Calculated density and volume per atom of crystals of the CsCl type

Calculations with r2SCAN+D3(BJ) in VASP provided the density and volume per atom of the 8 crystals of the CsCl type in the table. The mean atomic mass is not a calculated result but follows directly from the chemical formula.

| crystal | density (g/cm³) | mean atomic mass (u) | volume per atom (Å³) |
|---|---|---|---|
| PbTe | 8.95 | 167.4 | 31.06 |
| GdCd | 8.64 | 134.8 | 25.92 |
| CuO | 7.63 | 39.8 | 8.66 |
| InSe | 7.07 | 96.9 | 22.75 |
| MnAs | 6.61 | 64.9 | 16.31 |
| ZnAu | 14.25 | 131.2 | 15.29 |
| CoO | 7.05 | 37.5 | 8.83 |
| TiAl | 3.96 | 37.4 | 15.71 |

For most pairs of crystals in the table, the one with the higher mean atomic mass also has the larger volume per atom. Compared with TiAl, CuO has a higher mean atomic mass (39.8 u against 37.4 u) and nevertheless a smaller volume per atom (8.66 Å³ against 15.71 Å³).